Table of Debye temperature, shear modulus and formation energy for crystals of four elements

For 20 crystals of four elements, the table gives the Debye temperature, shear modulus and formation energy as calculated with SevenNet-0 in SevenNet 0.13.0.

```
crystal,structure,elastic Debye temperature (K),shear modulus (GPa),formation energy (eV/atom)
ScInSi2O7,C2,561.1,60.96,-2.7434
CaZrO2F2,R3m,506.4,55.14,-3.4938
BaSr2Hf3O9,P4/mmm,483.1,96.26,-3.4073
Ca2TiNbO6,Pmm2,474.8,45.41,-2.9092
Y3InPN3,P4/mmm,441.8,65.66,-0.9767
LaYGa2O6,P-3m1,420.8,50.96,-2.6820
Co3IrSi3Ge,Pm,384.3,61.54,-0.5167
LaCN2F,Cmcm,373.8,34.58,-1.7519
Sc2InBiO6,Cm,351.4,39.66,-2.4377
TiPbSeO2,P4/mmm,345.4,51.53,-1.5963
Al4Ni2IrRu,R-3m,318.7,40.92,-0.7920
LiNi3Cu3Sn,Amm2,309.8,37.50,-0.0595
Si5Ge3PbC3,Cm,297.7,25.89,0.2334
AlIn2As2P,I-4m2,263.1,25.45,-0.3184
TaSn2BiO6,R-3,240.0,24.88,-1.7412
NaLi4Ag3S4,P-43m,238.6,13.23,-0.7899
LiYRhSb,F-43m,223.2,22.00,-0.7886
CsRb3H2Br2,I4/mmm,216.6,14.18,-0.9626
ZnCd2TeS2,Imm2,185.8,13.60,-0.5842
CaCuAuSn2,P1,129.1,9.11,-0.4151
```

- Highest value of formation energy: Si5Ge3PbC3, 0.2334 eV/atom. Lowest value: CaZrO2F2, -3.4938 eV/atom.
- In most cases, a crystal whose Debye temperature is higher has a lower formation energy.
- Co3IrSi3Ge and TaSn2BiO6 run against this tendency. Co3IrSi3Ge has the higher Debye temperature, 384.3 K against 240.0 K, but its formation energy, -0.5167 eV/atom, is higher than the -1.7412 eV/atom of TaSn2BiO6.
- Another counterexample: the Debye temperature is higher for LiNi3Cu3Sn (309.8 K) than for CsRb3H2Br2 (216.6 K), whereas the formation energy is higher for LiNi3Cu3Sn (-0.0595 eV/atom) than for CsRb3H2Br2 (-0.9626 eV/atom).
- Of the crystals in the table, 8 contain oxygen. Their mean formation energy is -2.6264 eV/atom, against -0.6435 eV/atom for the remaining ones.